**Calculated values of densities of states near the Fermi level for crystals that contain tin**

Calculations with PBEsol+D3 in GPAW were carried out for 6 crystals that contain tin. The resulting densities of states near the Fermi level are summarized in the table. The geometries used here had been obtained beforehand by relaxation with PBE. It should be kept in mind that the mean atomic mass follows from the formula and is not a calculated result.

```
crystal    structure  DOS within 0.2 eV of the Fermi level (states/eV per atom)  mean atomic mass (u)
Si3GeSnC3       P3m1                                                      0.150                  39.0
Cu3Sn       P6_3/mmc                                                      0.267                  77.3
GeSn2C          P3m1                                                      0.233                  80.5
Ge2Sn3C        I-4m2                                                      0.189                  85.6
Cu2AgSn       P4/mmm                                                      0.306                  88.4
Cu3AuSn4        P2/m                                                      0.345                 107.8
```

In most cases, the density of states near the Fermi level is higher where the mean atomic mass is higher. An exception to this tendency is provided by Ge2Sn3C and Cu3Sn: Ge2Sn3C has the higher mean atomic mass of the two (85.6 u against 77.3 u), yet its density of states near the Fermi level (0.189 states/eV per atom) is lower than that of Cu3Sn (0.267 states/eV per atom). Averaged over the 3 crystals that contain germanium, the density of states near the Fermi level is 0.191 states/eV per atom. For the other crystals, the average is 0.306 states/eV per atom.